Calculated lattice parameter a and Debye temperature of crystals of space group Fm-3m that contain carbon

For 8 crystals of space group Fm-3m that contain carbon, the lattice parameter a and Debye temperature given here were obtained from PBEsol calculations carried out with VASP.

```
crystal,a (Å),elastic Debye temperature (K)
Sc6In2CN,8.923,534
Y6ZnGaC2,9.628,366
Zn2Ni6C,7.212,476
Sc6InSnC2,8.987,534
In2Ni6C,7.494,359
Y6AlGaC2,9.644,431
MgMn6InC2,7.697,540
Y6GaInC2,9.672,407
```

Of all the crystals in the table, Y6GaInC2 shows the largest lattice parameter a (9.672 Å) and Zn2Ni6C the smallest (7.212 Å). No evident connection between the Debye temperature and the lattice parameter a emerges from these data. Taken separately, the 3 crystals that contain gallium average 9.648 Å in lattice parameter a, and the rest average 8.063 Å. Y6ZnGaC2 and In2Ni6C have nearly the same Debye temperature, 366 K and 359 K, but clearly different values of the lattice parameter a, 9.628 Å and 7.494 Å.